Using optB88-vdW as implemented in CP2K, the volume per atom and density were computed for 7 crystals of space group Cmcm. The table summarizes these values. The mean atomic mass is derived from the composition given by the formula, not from any calculation.

| crystal | volume per atom (Å³) | mean atomic mass (u) | density (g/cm³) |
|---|---|---|---|
| NaBF4 | 12.06 | 18.30 | 2.5 |
| MoO3 | 12.79 | 35.99 | 4.7 |
| SrCaZnN2 | 17.87 | 44.22 | 4.1 |
| MgAg2 | 18.38 | 80.02 | 7.2 |
| Ti2TeSeC | 21.95 | 62.86 | 4.8 |
| CuBiSCl2 | 22.46 | 75.10 | 5.6 |
| CuBiTeCl2 | 26.69 | 94.21 | 5.9 |

A larger volume per atom usually goes together with a higher mean atomic mass in this table. A case that does not fit is that of Ti2TeSeC and MgAg2. The volume per atom is 21.95 Å³ for Ti2TeSeC and 18.38 Å³ for MgAg2, and the mean atomic mass is 62.86 u and 80.02 u, so the crystal with the larger volume per atom here has the lower mean atomic mass. Among the crystals in the table, CuBiTeCl2 has the largest volume per atom, at 26.69 Å³, and NaBF4 the smallest, at 12.06 Å³.